Listed here are 6 sheets that contain sulfur with their mean nearest-neighbour distance and interlayer binding energy, all calculated with LDA using CP2K.

| crystal | form | mean nearest-neighbour distance (Å) | binding energy of the two layers (J/m²) |
|---|---|---|---|
| ScGaS3 | parallel, S over a deeper S | 2.3172 | 0.212 |
| Ga2SeS | turned 180°, Se over S | 2.3764 | 0.077 |
| MoS2 | turned 180°, S over a hollow | 2.3855 | 0.332 |
| ZrS2 | parallel, S over Zr | 2.5280 | 0.226 |
| SnS2 | turned 180°, S over Sn | 2.5527 | 0.219 |
| GeSb2S4 | parallel, S over S | 2.6247 | 0.127 |

- Within this set of crystals, the interlayer binding energy cannot be read off from the mean nearest-neighbour distance.
- The values of mean nearest-neighbour distance span the interval between ScGaS3, with 2.3172 Å, and GeSb2S4, with 2.6247 Å.
- Although their mean nearest-neighbour distances are almost equal, at 2.3764 Å and 2.3855 Å, Ga2SeS and MoS2 differ clearly in interlayer binding energy: 0.077 J/m² against 0.332 J/m².